Calculations with r2SCAN in GPAW give the effective hole mass and band gap listed below for 8 crystals of three elements. The mean atomic masses are obtained from the formulas, not from the calculations.

| crystal | structure | hole mass (mₑ) | band gap (eV) | mean atomic mass (u) |
|---|---|---|---|---|
| TlCu2Br3 | Cmcm | 1.34 | 2.11 | 95.20 |
| Cd3HgS4 | Cm | 0.32 | 1.09 | 83.26 |
| Sr2ZnAs2 | I4/mmm | 0.40 | 0.73 | 78.09 |
| Y3C2I | P-3m1 | 0.50 | 0.64 | 69.61 |
| BaFe2S4 | I4/m | 1.82 | 1.25 | 53.89 |
| HfTiO4 | P2_12_12 | 1.65 | 3.13 | 48.39 |
| Si7SnC8 | P3m1 | 0.60 | 1.26 | 25.71 |
| Al4PN3 | Pm-3m | 0.44 | 1.20 | 22.62 |

Among these crystals, the band gap of HfTiO4 is the largest, at 3.13 eV. That of Y3C2I is the smallest, at 0.64 eV. Crystals with a larger effective hole mass tend to have a larger band gap as well. One exception concerns Y3C2I and Cd3HgS4. The effective hole mass is larger for Y3C2I (0.50 mₑ) than for Cd3HgS4 (0.32 mₑ), while the band gap of Y3C2I, at 0.64 eV, is smaller than that of Cd3HgS4, at 1.09 eV.